We calculated density of states near the Fermi level and work function for 9 films that contain tin with PBEsol, running GPAW. The values follow.

```
crystal          crystal structure                     film  DOS within 0.2 eV of the Fermi level (states/eV per atom)  work function (eV)
CaMnSn(100)                 P4/nmm                    4.4 Å                                                      1.171               3.190
Mo3Sn(0001)                      –   9 Å, Sn at the surface                                                      0.483               4.646
AuSn(11-20)              NiAs type                    6.5 Å                                                      0.709               4.433
ZnSnTe2(001)                     –  13 Å, Zn at the surface                                                      0.370               4.912
BaZn2Sn2(100)               P4/nmm                    7.1 Å                                                      0.417               3.904
AlCu2Sn(10-10)                   –   7 Å, Al at the surface                                                      0.438               4.255
NiAg2Sn(100)                Pmn2_1                    4.6 Å                                                      0.582               4.431
WSnTe2S2(110)                 Imm2                   16.1 Å                                                      0.274               4.915
Pt4Si2GeSn(010)                  –  12 Å, Sn at the surface                                                      0.412               4.516
```

Where the work function is larger, the density of states near the Fermi level is mostly lower. The tendency fails for AuSn(11-20) and BaZn2Sn2(100): work function 4.433 eV against 3.904 eV, density of states near the Fermi level 0.709 states/eV per atom against 0.417 states/eV per atom. The crystal with the larger work function, AuSn(11-20), has the higher density of states near the Fermi level. Work function ranges from 3.190 eV for CaMnSn(100) to 4.915 eV for WSnTe2S2(110).